Using RPBE in GPAW 26.7.0, the density of states near the Fermi level, maximum atomic spin moment, degree of spin polarisation near the Fermi level and Fermi velocity were calculated for 9 crystals of two elements, and these values make up the table below.

\begin{tabular}{lrrrr}
\hline
crystal & DOS within 0.2 eV of the Fermi level (states/eV per atom) & max. spin moment of an atom (μB) & degree of spin polarisation (\%) & mean Fermi velocity (×10⁵ m/s) \\
\hline
FeSn2 (P4/mmm) & 0.57 & 1.901 & 37.9 & 3.43 \\
Fe3Ge (Fm-3m) & 0.85 & 2.550 & 28.9 & 3.37 \\
FePt (CsCl type) & 1.36 & 3.054 & 79.7 & 3.06 \\
Fe3Si (Fm-3m) & 0.76 & 2.568 & 17.1 & 2.87 \\
Fe3Pt (Cu3Au type) & 1.10 & 2.789 & 73.9 & 2.82 \\
GaFe3 (Fm-3m) & 1.07 & 2.457 & 54.1 & 2.57 \\
AlFe3 (Fm-3m) & 1.01 & 2.430 & 49.2 & 2.56 \\
FeNi (CsCl type) & 1.60 & 2.855 & 80.3 & 2.48 \\
VPd3 (Cu3Au type) & 1.27 & 1.437 & 84.8 & 2.22 \\
\hline
\end{tabular}

Crystals with a higher density of states near the Fermi level tend to have a higher degree of spin polarisation near the Fermi level as well, although this is a general tendency and not a strict rule. Fe3Ge does not follow this trend, however: its density of states near the Fermi level is higher than that of FeSn2 (0.85 states/eV per atom against 0.57 states/eV per atom), yet its degree of spin polarisation near the Fermi level, 28.9 %, is lower than the 37.9 % of FeSn2. The two ends of the range of density of states near the Fermi level are FeNi, with the highest density of states near the Fermi level of 1.60 states/eV per atom, and FeSn2, with the lowest density of states near the Fermi level of 0.57 states/eV per atom.